SevenNet 0.13.0 calculations with SevenNet-l3i5 gave the volume per atom, density and formation energy of the 10 crystals that contain niobium in the table. The mean atomic mass is not a calculated result but follows from the formula.

```
crystal             volume per atom (Å³)  density (g/cm³)  formation energy (eV/atom)  mean atomic mass (u)
SrNb2C2 (P2/m)                     17.94              5.5                        0.12                  59.5
Nb4TlO5F (P4/mmm)                  14.01              7.3                       −2.07                  61.4
Sr2NbRuO6 (I4/m)                   13.07              5.9                       −2.36                  46.5
Cs4NbPtF12 (P-3m1)                 21.86              4.4                       −2.67                  58.2
Nb3Sb (Pm-3n)                      18.74              8.9                       −0.27                 100.1
Nb2Co9Mo (R3m)                     11.94              9.4                       −0.15                  67.7
NbP (zinc blende)                  21.47              4.8                       −0.14                  61.9
Cs4NbInBr12 (R-3m)                 40.71              3.8                       −1.43                  94.3
Sr2NbPbO6 (Fm-3m)                  15.80              6.0                       −2.24                  57.1
Nb2As3 (C2/m)                      19.22              7.1                       −0.51                  82.1
```

Of all entries, Cs4NbInBr12 reaches the largest volume per atom, 40.71 Å³, while Nb2Co9Mo has the smallest volume per atom, 11.94 Å³. On the whole, the density is lower for crystals whose volume per atom is larger. The tendency fails for Nb3Sb compared with Sr2NbRuO6. Its volume per atom is larger (18.74 Å³ against 13.07 Å³), but its density is higher (8.9 g/cm³ against 5.9 g/cm³). Mean atomic mass: 100.1 u for Nb3Sb, 46.5 u for Sr2NbRuO6. This difference is why Nb3Sb is the denser crystal, although its volume per atom is larger. If the table is split, the 3 crystals that contain oxygen come to a mean volume per atom of 14.29 Å³, the rest to 21.70 Å³.